Computed values of band gap and bulk modulus for crystals that contain selenium

Listed below are 9 crystals that contain selenium with their band gap and bulk modulus. The values were calculated in SIESTA at the optB88-vdW level.

```
crystal             band gap (eV)  bulk modulus (GPa)
Mg4Se3S (Pm-3m)              2.06                63.2
ZnHgSe2 (P3m1)               0.00                58.1
Pb2SeSO6 (Pm)                2.79                56.8
Pb4Se3S (Pm-3m)              0.51                50.5
CdSe (zinc blende)           0.50                50.2
VCu3SeS3 (R3m)               0.95                45.1
ZrHf2Se6 (P-31m)             0.47                38.2
HfSeS (P-3m1)                0.45                36.9
SiSe2 (Ibam)                 1.54                16.3
```

Of the crystals in the table, Mg4Se3S had the highest bulk modulus, at 63.2 GPa, and SiSe2 the lowest, at 16.3 GPa. The band gap and the bulk modulus appeared unrelated across the table.